Computed Young's modulus, Debye temperature and formation energy across crystals of space group P-43m

Calculations with MACE-MPA-0 in MACE gave the Young's modulus, Debye temperature and formation energy of 10 crystals of space group P-43m, which are listed here. It is not clear from such calculations that all of these crystals can be made, and some of them are purely hypothetical.

| crystal | Young's modulus (GPa) | elastic Debye temperature (K) | formation energy (eV/atom) |
|---|---|---|---|
| Ga4SbAs3 | 70.84 | 262 | -0.282 |
| NaLi4Ag3S4 | 41.88 | 258 | -0.795 |
| Ta3SiC4 | 135.79 | 319 | 0.045 |
| Nb4Co4SiGe3 | 211.70 | 434 | -0.433 |
| Ti5V3Cr16 | 157.38 | 426 | -0.063 |
| Zr4H7O | 130.63 | 462 | -0.944 |
| La3ZnO4 | 28.24 | 168 | -2.643 |
| SrLiIn3P4 | 38.37 | 213 | -0.432 |
| Al5Ga3Au4 | 82.94 | 242 | -0.351 |
| Zn3CdO4 | 90.10 | 337 | -1.441 |

At 462 K, the Debye temperature of Zr4H7O is the highest in the set. That of La3ZnO4, 168 K, is the lowest. Crystals with a higher Debye temperature tend to have a higher Young's modulus. Zr4H7O and Ti5V3Cr16 run against this tendency: Zr4H7O has the higher Debye temperature (462 K against 426 K), yet its Young's modulus is lower (130.63 GPa against 157.38 GPa).